Calculated distance to the site's neighbours and change in volume per atom of silicon-doped crystals

All distance to the site's neighbours and change in volume per atom values for the 7 silicon-doped crystals below were calculated in CP2K at the PBE+D3 level.

| crystal | crystal structure | defect | mean distance to neighbours (Å) | change in volume (%) |
|---|---|---|---|---|
| Ge2SnN4 | Imma | Si-doped, cell of 28 atoms | 2.1237 | 7.70 |
| AlGa2Sb2As | Imm2 | Si-doped, cell of 30 atoms | 2.4165 | -1.99 |
| Al3Ga2As5 | R3m | Si-doped, cell of 30 atoms | 2.4265 | 0.04 |
| Ga3Sb2As | I-4m2 | Si-doped, cell of 30 atoms | 2.4531 | -0.65 |
| Al2PN | R-3m | Si-doped, cell of 28 atoms | 2.4628 | 7.40 |
| AlBAs2 | R3m | Si-doped, cell of 28 atoms | 2.4714 | 3.33 |
| In2AsP | C222 | Si-doped, +1% biaxial strain in the (110) plane, cell of 32 atoms | 2.5833 | -0.47 |

At one end of the range stands Si-doped In2AsP, whose distance to the site's neighbours of 2.5833 Å is the largest in the table, and at the other end Si-doped Ge2SnN4, with 2.1237 Å. No consistent pattern links the distance to the site's neighbours to the change in volume per atom among the crystals listed. Although the distance to the site's neighbours of Si-doped Al2PN (2.4628 Å) is almost equal to that of Si-doped AlBAs2 (2.4714 Å), their changes in volume per atom differ markedly, at 7.40 % and 3.33 %.